**Computed lattice parameter a and transverse speed of sound for crystals of space group Pm-3n that contain germanium**

Using UPET 0.3.1 at the PET-OMat-S level, I obtained the lattice parameter a and transverse speed of sound of 8 crystals of space group Pm-3n that contain germanium, as listed below.

| crystal | a (Å) | transverse speed of sound (km/s) |
|---|---|---|
| Mn3Ge | 4.54 | 3.199 |
| Nb3Ge | 5.17 | 2.727 |
| Ti3Ge | 5.05 | 2.890 |
| Ta3Ge | 5.18 | 2.134 |
| Hf3Ge | 5.44 | 1.875 |
| Mo3Ge | 4.95 | 3.384 |
| MoGe3 | 5.05 | 2.738 |
| NbGe3 | 5.16 | 2.272 |

The lattice parameter a and the transverse speed of sound tend to move in opposite directions: where the lattice parameter a is larger, the transverse speed of sound is mostly lower. Not every pair follows this. For Nb3Ge the lattice parameter a is 5.17 Å and for NbGe3 it is 5.16 Å, so Nb3Ge has the larger lattice parameter a, yet the transverse speed of sound of Nb3Ge, 2.727 km/s, is higher than that of NbGe3, 2.272 km/s. In this table Mo3Ge has the highest transverse speed of sound, 3.384 km/s, and Hf3Ge the lowest, 1.875 km/s.